Listed below are 7 crystals of space group P31m that contain phosphorus with their Young's modulus, lattice parameter c and mean nearest-neighbour distance, calculated in SevenNet 0.13.0 at the SevenNet-l3i5 level.

| crystal | Young's modulus (GPa) | c (Å) | mean nearest-neighbour distance (Å) |
|---|---|---|---|
| In6Sb3As2P | 45 | 7.40 | 2.689 |
| Ga6Sb3As2P | 61 | 6.88 | 2.488 |
| Al6As5P | 84 | 6.58 | 2.438 |
| Al6AsP5 | 102 | 6.41 | 2.386 |
| Zn3Si2GeP6 | 66 | 6.29 | 2.277 |
| B6Sb3As2P | 174 | 5.79 | 2.083 |
| B6Sb3AsP2 | 191 | 5.80 | 2.067 |

In6Sb3As2P shows the largest lattice parameter c in the table, 7.40 Å. The smallest lattice parameter c, 5.79 Å, belongs to B6Sb3As2P. Crystals with a larger lattice parameter c tend to have a larger mean nearest-neighbour distance. The tendency does not hold for B6Sb3AsP2 compared with B6Sb3As2P. Although the lattice parameter c of B6Sb3AsP2 is larger, at 5.80 Å against 5.79 Å, its mean nearest-neighbour distance of 2.067 Å is smaller than the 2.083 Å of B6Sb3As2P. Some of these crystals exist only on paper. Calculations like these do not show which of them can be made.